## A table of electron affinity, ionisation energy and minimum direct gap for films that contain copper

We calculated the electron affinity, ionisation energy and minimum direct gap of 9 films that contain copper with HSE06 in VASP 6.6.1, and the results are listed below. Before these calculations, all structures were relaxed with PBE.

```
crystal         crystal structure    film  electron affinity (eV)  ionisation energy (eV)  minimum direct gap (eV)
InCuO2(11-20)                R-3m  10.1 Å                     4.1                   5.453                    1.402
Cu3AgO2(0001)                R-3m   6.1 Å                     4.1                   6.263                    2.268
GaCuSe2(110)                I-42d   4.0 Å                     3.4                   6.233                    2.806
Cu3AuSO(11-20)                R3m   9.8 Å                     4.1                   6.029                    1.936
Cu2HgI4(101)                I-42m  16.7 Å                     4.3                   6.166                    1.916
NbCuO3(100)                  C2/m  10.2 Å                     3.7                   6.300                    2.555
InCuSeS(11-20)                R3m   8.0 Å                     4.2                   5.446                    1.221
Cu2O(111)                   Pn-3m   7.5 Å                     3.9                   5.770                    1.929
GaCuO2(11-20)            P6_3/mmc   7.6 Å                     3.7                   5.702                    2.017
```

As a rule of thumb, the minimum direct gap tends to be larger where the ionisation energy is higher. There are exceptions. Not all crystals follow this pattern. The ionisation energy is higher for Cu2HgI4(101) (6.166 eV) than for GaCuO2(11-20) (5.702 eV), whereas the minimum direct gap of Cu2HgI4(101) (1.916 eV) is smaller than that of GaCuO2(11-20) (2.017 eV). Of all the crystals in the table, NbCuO3(100) has the highest ionisation energy at 6.300 eV, while InCuSeS(11-20) has the lowest ionisation energy at 5.446 eV.